## Calculated maximum gap near the Fermi level and maximum shift of a host atom of tellurium vacancies

In this example we consider 16 tellurium vacancies. For each of them the maximum gap near the Fermi level and maximum shift of a host atom were calculated at the PBEsol level using the unnamed code, and the results are collected in the following table.

| crystal | crystal structure | defect | max. gap near the Fermi level (eV) | max. shift of a host atom (Å) |
|---|---|---|---|---|
| HgCdTe2 | Cm | Te vacancy (site 6 of 6), cell of 35 atoms | 0.370 | 2.24 |
| ZnHg2Te3 | Cm | Te vacancy (site 4 of 6), cell of 23 atoms | 0.394 | 3.54 |
| Bi5SbTe9 | – | Te vacancy (site 7 of 9), sheet, cell of 29 atoms | 0.572 | 0.32 |
| Zn2CdHg2Te5 | Imm2 | Te vacancy (next to 4 Zn), cell of 29 atoms | 0.608 | 1.58 |
| HgTe | P3_221 | Te vacancy, +2.25% biaxial strain in the (0001) plane, cell of 23 atoms | 0.634 | 0.87 |
| InTe | – | Te vacancy, sheet, cell of 35 atoms | 0.681 | 0.48 |
| Zn3Cd2Te2S3 | R3m | Te vacancy (site 2 of 2), cell of 29 atoms | 0.716 | 0.98 |
| Mo5Te2Se8 | – | Te vacancy (site 2 of 2), sheet, cell of 29 atoms | 0.803 | 0.17 |
| Cd2TeSe | Cm | Te vacancy (site 1 of 3), cell of 23 atoms | 0.807 | 0.90 |
| MgZn2Cd2Te5 | R3m | Te vacancy (next to 1 Mg and 3 Zn), cell of 29 atoms | 0.961 | 0.96 |
| MgZn6Te7 | R3m | Te vacancy (site 3 of 7), cell of 41 atoms | 0.978 | 0.92 |
| Zn5CdTe6 | Cm | Te vacancy (site 1 of 6), cell of 23 atoms | 1.114 | 1.22 |
| Zn3TeO6 | R3 | Te vacancy, cell of 39 atoms | 1.270 | 0.44 |
| Zn3Te2Se | I-4m2 | Te vacancy, cell of 29 atoms | 1.291 | 0.87 |
| Mg2TeS | P3m1 | Te vacancy, cell of 35 atoms | 1.352 | 0.88 |
| ZnBe2Cd3Te6 | P1 | Te vacancy (site 4 of 6), cell of 35 atoms | 1.532 | 1.34 |

Of the crystals in the table, the Te vacancy in ZnHg2Te3 has the largest maximum shift of a host atom, 3.54 Å, and the Te vacancy in Mo5Te2Se8 has the smallest, 0.17 Å. Knowing the maximum gap near the Fermi level of a crystal in this table does not allow a reliable guess at its maximum shift of a host atom. Of the crystals in the table, 4 contain mercury. Their mean maximum shift of a host atom is 2.06 Å, whereas the remaining crystals have a mean of 0.79 Å.